For 13 crystals that contain selenium, the band gap and volume per atom below were calculated with r2SCAN in the unnamed plane-wave code.

\begin{tabular}{lrr}
\hline
crystal & band gap (eV) & volume per atom (Å³) \\
\hline
Ga2CdSe4 (I-4) & 1.955 & 26.122 \\
MgZn3Pb2Se6 (P31m) & 1.026 & 27.965 \\
NaSc2AgTe3Se (P4/mmm) & 0.000 & 25.390 \\
Sn2Pb2TeSe2S (P4/mmm) & 0.000 & 29.066 \\
ZrHfSe4 (R-3m) & 0.000 & 22.315 \\
CdPbSe2 (P4/mmm) & 0.000 & 26.295 \\
Sc2SeC (R3m) & 1.023 & 21.234 \\
KNaH2Se2 (Pm) & 3.024 & 22.903 \\
InCuSe2 (Ima2) & 0.000 & 24.563 \\
Nb4VSe8 (P6\_3/mmc) & 0.000 & 20.769 \\
Pb4SeS3 (R-3m) & 0.678 & 27.332 \\
HfSiSe (P4/nmm) & 0.000 & 18.128 \\
Li2SeC2SN2 (P1) & 4.515 & 21.823 \\
\hline
\end{tabular}

Sorting by band gap does not sort the crystals by volume per atom in any clear way. The mean volume per atom is 27.665 Å³ among the 4 crystals that contain lead and 22.583 Å³ among the rest. The volume per atom ranges from 18.128 Å³ for HfSiSe to 29.066 Å³ for Sn2Pb2TeSe2S.